Density of states near the Fermi level and volume per atom in a set of crystals of space group R3m

The following table holds calculated values. It gives the density of states near the Fermi level and volume per atom for 9 crystals of space group R3m. The calculations used PBEsol in VASP.

| crystal | DOS within 0.2 eV of the Fermi level (states/eV per atom) | volume per atom (Å³) |
|---|---|---|
| GePb | 0.24 | 31.55 |
| TiTa3NbC5 | 0.29 | 10.78 |
| TiMoCN | 0.39 | 9.81 |
| Ti4MoC2N3 | 0.42 | 9.62 |
| GeSnSeC | 0.44 | 21.42 |
| CuGe4Te2Se3 | 0.44 | 21.70 |
| BaHfS2 | 0.60 | 29.57 |
| TiCrC | 0.83 | 11.05 |
| CoNi2Pd2 | 1.34 | 12.28 |

Among these crystals, the volume per atom is largest for GePb (31.55 Å³). It is smallest for Ti4MoC2N3 (9.62 Å³). No clear link between the density of states near the Fermi level and the volume per atom appears in this table. Consider the 4 crystals that contain titanium. Their volume per atom has a mean of 10.31 Å³. The other crystals have a mean volume per atom of 23.30 Å³.